## Calculated volume per atom and density of crystals of space group Ima2

Below are calculated volume per atom and density for 16 crystals of space group Ima2. The values come from PET-OMAD-S calculations run in UPET.

```
crystal,volume per atom (Å³),density (g/cm³)
HfTaSi,16.902,12.7
ZrWC,13.045,12.2
ZrWSi,16.321,10.3
ZrHfIn,22.056,9.7
ZrHfAl,20.080,8.2
CdHgSeS,26.689,6.6
GaInTeSe,26.696,6.1
SrTaP2Br,24.137,5.6
GaInSb2,31.545,5.6
TaGeP2Cl,21.013,5.5
CaZnCd,22.698,5.3
Zn2SeS,20.747,4.8
GeSnSeS3,21.760,4.7
YAlN2,14.026,4.3
Al2GaInAsP3,22.121,3.8
CO2,9.237,2.6
```

GaInSb2 marks the upper end of the volume per atom range with 31.545 Å³, and CO2 the lower end with 9.237 Å³. In this set, knowing the volume per atom gives no useful indication of the density. Mean atomic mass in u, divided by volume per atom in Å³, times 1.6605, gives the density in g/cm³. Averaged over the 3 crystals that contain gallium, the volume per atom is 26.787 Å³, against 19.132 Å³ for the rest. ZrHfIn and GeSnSeS3 have nearly the same volume per atom (22.056 Å³ and 21.760 Å³) but clearly different densities (9.7 g/cm³ and 4.7 g/cm³).